Distance to the site's neighbours and change in volume per atom of bismuth-doped crystals

The table below lists the distance to the site's neighbours and change in volume per atom of 14 bismuth-doped crystals, and every value in it was calculated with PBEsol in VASP 6.6.1.

| crystal | crystal structure | defect | mean distance to neighbours (Å) | change in volume (%) |
|---|---|---|---|---|
| Si2GeN4 | Cc | Bi-doped, cell of 28 atoms | 2.155 | 4.90 |
| SiSn3O8 | R-3 | Bi-doped, cell of 24 atoms | 2.240 | 3.44 |
| InGaZnO4 | R3m | Bi-doped, cell of 28 atoms | 2.243 | 5.49 |
| MgO | rock salt | Bi-doped, cell of 32 atoms | 2.340 | 8.09 |
| Zr3HfN4 | Cmmm | Bi-doped, cell of 32 atoms | 2.379 | 2.49 |
| OsSe2 | Pa-3 | Bi-doped, cell of 24 atoms | 2.624 | 2.62 |
| Si7Ge3Sn2 | P3m1 | Bi-doped, cell of 36 atoms | 2.652 | 0.62 |
| Si2Ge | P-3m1 | Bi-doped, +1% biaxial strain in the (0001) plane, cell of 24 atoms | 2.660 | 0.97 |
| CdTe | zinc blende | Bi-doped, cell of 32 atoms | 2.813 | 0.28 |
| Mg3Cu2As2Te | P4/mmm | Bi-doped, cell of 32 atoms | 2.816 | 0.55 |
| Mg3Ag2Te4 | P-43m | Bi-doped, cell of 36 atoms | 2.861 | 0.14 |
| MoSiSn | P3_212 | Bi-doped, cell of 27 atoms | 2.875 | 1.44 |
| Li4Mg2SiSn | Cmm2 | Bi-doped, cell of 32 atoms | 3.115 | 1.33 |
| Au2Pb | cubic Laves | Bi-doped, cell of 24 atoms | 3.326 | -0.04 |

The distance to the site's neighbours and the change in volume per atom generally move in opposite directions here: where the distance to the site's neighbours is larger, the change in volume per atom is usually smaller. An exception can be found in Bi-doped Li4Mg2SiSn and Bi-doped CdTe. With 3.115 Å, Bi-doped Li4Mg2SiSn has a larger distance to the site's neighbours than Bi-doped CdTe with 2.813 Å, yet its change in volume per atom (1.33 %) is larger than the change in volume per atom of Bi-doped CdTe (0.28 %). If we separate the crystals that contain oxygen from the others, we find a mean distance to the site's neighbours of 2.274 Å for these 3 and 2.752 Å for the remaining ones.